Results for point defects in crystals that contain titanium: change in volume per atom and distance to the site's neighbours

The table below lists the change in volume per atom and distance to the site's neighbours of 11 point defects in crystals that contain titanium. All values were calculated with PBEsol in the unnamed plane-wave code.

```json
[
  {"crystal": "TiBe3", "crystal structure": "R-3m", "defect": "11.1% V", "change in volume (%)": -1.1, "mean distance to neighbours (Å)": 2.717},
  {"crystal": "HfTi3O8", "crystal structure": "Amm2", "defect": "3.12% F", "change in volume (%)": -1.1, "mean distance to neighbours (Å)": 1.948},
  {"crystal": "BaTi2PbO6", "crystal structure": "I4mm", "defect": "N-doped, cell of 40 atoms", "change in volume (%)": 0.8, "mean distance to neighbours (Å)": 2.007},
  {"crystal": "Ti", "crystal structure": "hcp", "defect": "Al-doped, cell of 36 atoms", "change in volume (%)": -0.3, "mean distance to neighbours (Å)": 2.846},
  {"crystal": "Ti2MnCdO6", "crystal structure": "Pc", "defect": "Ga-doped, cell of 40 atoms", "change in volume (%)": -1.6, "mean distance to neighbours (Å)": 2.353},
  {"crystal": "Ti2CN", "crystal structure": "Pmmn", "defect": "12.5% Pb", "change in volume (%)": 7.8, "mean distance to neighbours (Å)": 2.290},
  {"crystal": "Ti2O", "crystal structure": "CdI2 type", "defect": "5.56% N", "change in volume (%)": 0.1, "mean distance to neighbours (Å)": 2.073},
  {"crystal": "TiNiSi", "crystal structure": "half-Heusler", "defect": "Co-doped, cell of 24 atoms", "change in volume (%)": 0.1, "mean distance to neighbours (Å)": 2.371},
  {"crystal": "TiIrO4", "crystal structure": "Cmmm", "defect": "12.5% N", "change in volume (%)": 0.8, "mean distance to neighbours (Å)": 1.964},
  {"crystal": "TiSiO4", "crystal structure": "C2", "defect": "Al-doped, cell of 36 atoms", "change in volume (%)": 1.8, "mean distance to neighbours (Å)": 1.743},
  {"crystal": "Ti3Ta2Si3", "crystal structure": "Ama2", "defect": "Sb-doped, cell of 32 atoms", "change in volume (%)": 1.8, "mean distance to neighbours (Å)": 2.830}
]
```

The largest distance to the site's neighbours in the table belongs to Al-doped Ti, with 2.846 Å. The smallest distance to the site's neighbours is that of Al-doped TiSiO4, with 1.743 Å. Within this table, the change in volume per atom and the distance to the site's neighbours show no clear relation to each other. A comparison of averages gives a mean distance to the site's neighbours of 2.015 Å for the 6 crystals that contain oxygen, against 2.611 Å for all other entries.